Lattice parameter a, band gap and formation energy in a set of crystals of space group Pm that contain bromine

Here are 12 crystals of space group Pm that contain bromine. For each one the table gives the lattice parameter a, band gap and formation energy. These are calculated values, from PBE+D3(BJ) runs in GPAW 26.7.0.

```
crystal,a (Å),band gap (eV),formation energy (eV/atom)
Bi3SbS4Br4,8.16,1.7,-0.718
Hf2Ti2Br3N4Cl,8.03,1.1,-1.661
HfTiBrN2Cl,8.04,1.1,-1.684
WAsBr,6.03,0.0,0.001
ScVAs2Br2,6.10,0.6,-0.767
W4As3Te2Br3,5.93,0.0,0.025
BiSb3S4Br4,8.16,1.6,-0.662
Ti2IBr2Cl3,6.29,0.0,-1.531
Hf2I3Br3,6.84,0.0,-1.379
Ti2Br3Cl3,6.25,0.0,-1.592
TaPtAs2Br2,5.91,0.0,-0.337
Ti2I2BrCl3,6.35,0.0,-1.470
```

On the whole, a crystal with a larger lattice parameter a also has a larger band gap. This is a tendency, not a law. Compare Hf2I3Br3 and ScVAs2Br2. Hf2I3Br3 has the larger lattice parameter a, 6.84 Å against 6.10 Å. But its band gap, 0.0 eV, is smaller than the 0.6 eV of ScVAs2Br2. Split the table in two. The 4 crystals that contain arsenic have a mean lattice parameter a of 5.99 Å. The others have a mean of 7.26 Å.